Table of Poisson's ratio and density of states near the Fermi level for crystals that contain potassium

This page collects Poisson's ratio and density of states near the Fermi level for 6 crystals that contain potassium. All values come from PBEsol calculations in GPAW.

```
crystal                    Poisson's ratio  DOS within 0.2 eV of the Fermi level (states/eV per atom)
KAg2Sb (Heusler)                     0.393                                                      0.155
KFeF3 (cubic perovskite)             0.341                                                      0.754
KMg2Ga (F-43m)                       0.335                                                      0.555
KCoF3 (cubic perovskite)             0.334                                                      0.900
KTaSe3 (cubic perovskite)            0.295                                                      0.420
KBiO3 (cubic perovskite)             0.201                                                      0.345
```

Of all crystals in the table, KAg2Sb has the highest Poisson's ratio (0.393) and KBiO3 the lowest (0.201). In this table, Poisson's ratio and density of states near the Fermi level show no clear relation.